All 7 crystals of three elements in the table were run with revPBE in SIESTA, and the columns give Debye temperature and minimum optical phonon frequency.

| crystal | elastic Debye temperature (K) | min. optical phonon at Γ (cm⁻¹) |
|---|---|---|
| Al3Sb2As (Imm2) | 312.9 | 68 |
| ZrHfN2 (P4/mmm) | 541.7 | 171 |
| CaAg2O2 (C2/c) | 193.3 | 43 |
| RuMoN2 (P-3m1) | 521.4 | −126 |
| CrWO6 (P4/mmm) | 650.5 | −567 |
| HfGeO4 (Cmmm) | 539.0 | 124 |
| TaIrO4 (Cmmm) | 385.2 | 37 |

The highest Debye temperature in the table belongs to CrWO6 at 650.5 K, and the lowest to CaAg2O2 at 193.3 K. No clear trend links minimum optical phonon frequency to Debye temperature in this set.

One thing to check in the table is the sign of the phonon frequencies. A negative frequency here is really an imaginary one, which indicates that the structure is not stable in this form.